For 17 crystals that contain aluminium, the minimum direct gap and effective hole mass were calculated with r2SCAN+D3(BJ) in GPAW and collected in the table below. The structures used here had first been relaxed with PBEsol.

```
crystal             minimum direct gap (eV)  hole mass (mₑ)
GaAlP2 (P-4m2)                        1.989            0.30
LiAlO2 (R-3m)                         7.522            1.73
Al3As2P (I-4m2)                       2.188            0.30
AlGa7As5P3 (Cm)                       1.466            0.19
Al2Ga2SbAs3 (Amm2)                    0.745            0.18
InAlN2 (Pmc2_1)                       1.798            0.58
Al2SbAs (P3m1)                        0.779            0.27
LiZnAlF6 (P312)                       7.162            2.03
Al4GaAs5 (Imm2)                       1.861            0.24
Al3SbAs2 (I-4m2)                      1.623            0.24
AlGa5P6 (P3m1)                        2.191            0.25
GaAlN2 (Pmc2_1)                       3.670            0.62
AlGa3O6 (Cm)                          3.478            3.39
AlBAsN (R3m)                          1.030            0.30
AlGa3Sb2P2 (Pmm2)                     0.633            0.16
AlIn3O6 (Cm)                          1.893            1.45
Al3AsP2 (Imm2)                        1.920            0.36
```

In most pairs of crystals, the one with the larger minimum direct gap also had the larger effective hole mass. Not every pair followed it. AlGa5P6 had a larger minimum direct gap than InAlN2 (2.191 eV against 1.798 eV), but an effective hole mass of 0.25 mₑ, which was smaller than the 0.58 mₑ of InAlN2. AlGa3O6 came out with the largest effective hole mass (3.39 mₑ), while AlGa3Sb2P2 had the smallest (0.16 mₑ). Some of the crystals listed here exist only on paper. The calculations did not establish whether each of them can be made.